Minimum direct gaps: results for crystals of space group P4/mmm

For 12 crystals of space group P4/mmm, minimum direct gaps were calculated with MS2 using VASP. The results are listed below. The calculations used structures previously relaxed with PBEsol. Mean atomic mass comes directly from the chemical formula, not from the calculations.

| crystal | mean atomic mass (u) | minimum direct gap (eV) |
|---|---|---|
| Al7InN8 | 25.98 | 4.048 |
| Sr2NbGaO6 | 43.39 | 1.701 |
| K2TaNbO6 | 44.80 | 2.147 |
| Sr2HfTiO6 | 49.76 | 2.911 |
| BaSrZr2O6 | 50.34 | 3.888 |
| KHf2AlO6 | 51.91 | 0.700 |
| KScHf2O6 | 53.70 | 2.498 |
| ZrHfO4 | 55.62 | 3.678 |
| KYHf2O6 | 58.10 | 3.679 |
| KLaHf2O6 | 63.10 | 3.903 |
| Ba2ZrHfO6 | 64.04 | 3.699 |
| BaHf2SnO6 | 70.90 | 3.231 |

The data show no consistent pattern between minimum direct gap and mean atomic mass. Of the crystals, 3 contain zirconium. Their minimum direct gap averages 3.755 eV, against 2.758 eV for the remainder. Al7InN8 has the largest minimum direct gap, 4.048 eV, and KHf2AlO6 the smallest, 0.700 eV.